Films with (0001) faces and their density of states near the Fermi level and maximum atomic spin moment

Each of the 6 films with (0001) faces below appears with its density of states near the Fermi level and maximum atomic spin moment, computed with RPBE in GPAW. The crystal structures were relaxed with PBE before these calculations.

| crystal | crystal structure | film | DOS within 0.2 eV of the Fermi level (states/eV per atom) | max. spin moment of an atom (μB) |
|---|---|---|---|---|
| NiIr2(0001) | – | 13 Å, Ir at the surface | 1.48 | 0.43 |
| FeCoPt(0001) | – | 12 Å, Pt at the surface | 0.77 | 2.73 |
| NiRhIr(0001) | – | 13 Å, Rh at the surface | 1.47 | 0.66 |
| FeCo2(0001) | – | 12 Å, Co at the surface | 1.24 | 2.52 |
| V2O3(0001) | R-3c | 9.6 Å | 0.50 | 1.73 |
| NiPdIr(0001) | – | 13 Å, Pd at the surface | 1.45 | 0.51 |

Where the maximum atomic spin moment is larger, the density of states near the Fermi level is in most cases lower. For FeCoPt(0001) and V2O3(0001), the tendency is reversed. Although FeCoPt(0001) has the larger maximum atomic spin moment (2.73 μB against 1.73 μB), its density of states near the Fermi level of 0.77 states/eV per atom is higher than that of V2O3(0001), 0.50 states/eV per atom. Averaged over the 3 crystals that contain nickel, the maximum atomic spin moment is 0.53 μB, compared with 2.33 μB for the rest.